## Computed change in volume per atom and distance to the site's neighbours for point defects in crystals that contain silicon

This table gives calculated change in volume per atom and distance to the site's neighbours for 8 point defects in crystals that contain silicon. The calculations used PBEsol and were run in the unnamed plane-wave code.

```
crystal,crystal structure,defect,change in volume (%),mean distance to neighbours (Å)
Mo5Si3,I4/mcm,10% V,-1.3,2.4891
Si5GeSn2,R3m,"As-doped, cell of 48 atoms",0.6,2.5738
Pt2Si3,P6_3/mmc,"Au-doped, cell of 40 atoms",0.6,2.6010
Y2Si2O7,P2_1/m,"Ga-doped, cell of 44 atoms",1.0,1.8303
Si3Ge2C,Cm,25% B,1.0,2.0633
ZnCu2SiTe4,I-42m,"Hg-doped, cell of 32 atoms",1.3,2.7942
WSi4C5,R3m,"Sn-doped, cell of 40 atoms",2.2,2.0916
SiC,wurtzite,6.25% Au,2.6,2.1275
```

For the crystals listed, the distance to the site's neighbours varies without any clear dependence on the change in volume per atom.